# Computed energy above the bulk and work function of sheets that contain tantalum

The table below lists the energy above the bulk and work function of 13 sheets that contain tantalum. I calculated all values with rev-vdW-DF2 in VASP.

```
crystal,form,energy above the bulk (J/m²),work function (eV)
TaMoO4,single layer,0.303,7.534
TaMoS4,single layer,0.415,6.140
TaWS4,2 layers,0.452,6.081
TaNbPdS6,2 layers,0.384,5.783
Ta2PdS6,single layer,0.370,5.680
TaMoSe4,single layer,0.421,5.624
TaSnSeS3,2 layers,0.328,5.589
TaCrSe4,2 layers,0.364,5.310
Ta2PdSe6,2 layers,0.365,5.286
TaTe2,2 layers,0.439,4.968
TaPtTe5,2 layers,0.361,4.913
HfTaTe4,single layer,0.408,4.633
Ta2Te,single layer,0.509,4.047
```

In this table I see no clear relation between the work function and the energy above the bulk. TaMoSe4 and TaSnSeS3 have nearly the same work function, 5.624 eV and 5.589 eV, but clearly different energies above the bulk: 0.421 J/m² and 0.328 J/m². Averaged over the 4 crystals that contain tellurium, the energy above the bulk is 0.429 J/m², compared with 0.378 J/m² for the remaining crystals.